Here we summarize PBE calculations in the unnamed code of the formation energy, shear modulus and elastic constant C44 for 11 crystals of space group Fd-3m.

| crystal | formation energy (eV/atom) | shear modulus (GPa) | C44 (GPa) |
|---|---|---|---|
| La2Si2O7 | -2.82 | 91.07 | 99.31 |
| TaAgO3 | -1.95 | 59.13 | 68.65 |
| MnO2 | -1.64 | 67.58 | 85.93 |
| VAgO3 | -1.49 | 31.15 | 47.07 |
| AgSbO3 | -0.94 | 61.16 | 67.27 |
| Ti2C | -0.71 | 79.50 | 115.31 |
| CsSe2O6 | -0.65 | 81.47 | 77.61 |
| MnS2 | -0.57 | 22.43 | 25.20 |
| MnSe2 | -0.48 | 16.22 | 17.81 |
| SnSe2 | -0.33 | 19.00 | 24.26 |
| Ge3N4 | 0.10 | 157.65 | 212.66 |

Across the table, the formation energy does not follow the elastic constant C44 in any obvious way. Along MnO2 -1.64 eV/atom, MnS2 -0.57 eV/atom, MnSe2 -0.48 eV/atom, where one element moves down its group and the rest stays the same, the formation energy goes up at every step.